Crystals of three elements: volume per atom and density

The table lists the volume per atom and density of 14 crystals of three elements, calculated with PET-OMAD-S in UPET 0.3.1. Mean atomic mass is set by the formula alone and is not a calculated quantity.

```
crystal,volume per atom (Å³),density (g/cm³),mean atomic mass (u)
SiGeO4 (C222_1),14.60,3.12,27.5
K2HCl (P4/mmm),27.91,1.71,28.7
CoCuSi2 (Pmc2_1),12.18,6.09,44.7
Zn2SO (P-4m2),15.14,4.90,44.7
BaSrF4 (P4/mmm),17.65,4.72,50.2
Si3Sn2C (Imm2),20.34,4.54,55.6
LiW2O4 (spinel),10.10,10.30,62.7
W3Mo2Si10 (C2/m),13.33,8.50,68.3
Ta2Nb3C5 (Amm2),11.32,10.28,70.1
Hf3N2O3 (Cmcm),13.72,9.25,76.4
TiNbMo2 (Imm2),15.88,8.70,83.2
Ti2CuAu (P4mm),15.11,9.79,89.1
Ba3PbSe4 (Pm-3m),33.70,5.76,116.9
Ta6SiGe (Pm-3),16.49,14.93,148.3
```

In this set, the density is highest for Ta6SiGe (14.93 g/cm³) and lowest for K2HCl (1.71 g/cm³). Looking across the table, density and mean atomic mass mostly move together, a higher density usually meaning a higher mean atomic mass. LiW2O4 runs against this trend: its density is higher than that of Ba3PbSe4 (10.30 g/cm³ against 5.76 g/cm³), yet its mean atomic mass, at 62.7 u, is lower than the 116.9 u of Ba3PbSe4. Despite heavier atoms, Ba3PbSe4 is less dense than LiW2O4. Each atom takes up 33.70 Å³, against 10.10 Å³, and that accounts for the difference.